## A comparison of density of states near the Fermi level, degree of spin polarisation near the Fermi level and net spin moment per atom among crystals that contain yttrium

This screening covered 7 crystals that contain yttrium. Their density of states near the Fermi level, degree of spin polarisation near the Fermi level and net spin moment per atom were computed with PBE in VASP 6.6.1 and are collected in the table.

```
crystal             DOS within 0.2 eV of the Fermi level (states/eV per atom)  degree of spin polarisation (%)  net moment per atom (μB)
YCoCu (Imma)                                                              0.9                             29.2                      0.17
YNi5 (P6/mmm)                                                             1.0                             33.6                      0.24
YTiO3 (P3m1)                                                              0.4                             89.2                      0.20
TbY2ClO4 (P4/mmm)                                                         0.7                             94.8                      0.76
Y3TiO6 (Cm)                                                               0.3                             67.8                      0.09
LaYTi2O6 (Pm)                                                             0.3                             97.9                      0.20
YFe2 (cubic Laves)                                                        1.1                             13.5                      1.07
```

Sorting the table by net spin moment per atom shows the density of states near the Fermi level mostly increasing along with it. YTiO3 goes against the trend when set beside YCoCu. Its net spin moment per atom is larger, 0.20 μB against 0.17 μB, while its density of states near the Fermi level is lower, 0.4 states/eV per atom against 0.9 states/eV per atom.